The table lists the density and volume per atom of 10 crystals of space group P-6m2, calculated with PET-MAD-S 1.6 in UPET. The mean atomic mass requires no calculation beyond the formula.

```
crystal    density (g/cm³)  volume per atom (Å³)  mean atomic mass (u)
Ba6LiSc              3.608                50.388                   109
Sc3GaN4              4.232                12.783                    33
MgGa2SiO6            4.745                10.072                    29
MgHgSe2              5.859                27.127                    96
ScZrInC              5.905                18.490                    66
Ga2CuSnN4            6.511                12.041                    47
Sc2TaSbN4            7.872                11.830                    56
VRuGe                8.910                13.955                    75
HfTiN2              10.042                10.515                    64
Li2Ag3Au3           11.677                16.503                   116
```

MgGa2SiO6 sits at the bottom in volume per atom with 10.072 Å³. Ba6LiSc sits at the top with 50.388 Å³. Where the volume per atom is larger, the mean atomic mass is usually higher too. Sc3GaN4 runs against this: its volume per atom is larger than that of HfTiN2 (12.783 Å³ against 10.515 Å³), yet its mean atomic mass is lower (33 u against 64 u). The same holds for MgHgSe2 against Li2Ag3Au3: volume per atom 27.127 Å³ against 16.503 Å³, hence larger for MgHgSe2, while the mean atomic mass of MgHgSe2 (96 u) is lower than the 116 u of Li2Ag3Au3. Averaged over the 4 crystals that contain nitrogen, the volume per atom is 11.792 Å³. Averaged over the others, it is 22.756 Å³.